Crystals of space group I4/m: minimum direct gap and lattice parameter c

Values of minimum direct gap and lattice parameter c for 7 crystals of space group I4/m follow. They were calculated with PBE+D3(BJ) in the unnamed code.

| crystal | minimum direct gap (eV) | c (Å) |
|---|---|---|
| NbF5 | 4.529 | 4.09 |
| PF5 | 6.015 | 3.64 |
| NbBr5 | 1.135 | 5.26 |
| TaF5 | 5.176 | 4.08 |
| BiF5 | 2.343 | 4.34 |
| AsF5 | 3.993 | 3.86 |
| NbCl5 | 1.762 | 4.96 |

- Of all entries, NbBr5 has the largest lattice parameter c and PF5 the smallest lattice parameter c, at 5.26 Å and 3.64 Å.
- As the minimum direct gap rises, the lattice parameter c mostly falls.
- Compared with AsF5, NbF5 has the larger minimum direct gap (4.529 eV against 3.993 eV), yet its lattice parameter c of 4.09 Å is larger than the 3.86 Å of AsF5.
- The mean lattice parameter c is 4.77 Å among the 3 crystals that contain niobium and 3.98 Å among the others.
- With only one element changing down its group, the lattice parameter c increases throughout: NbF5 4.09 Å, NbCl5 4.96 Å, NbBr5 5.26 Å.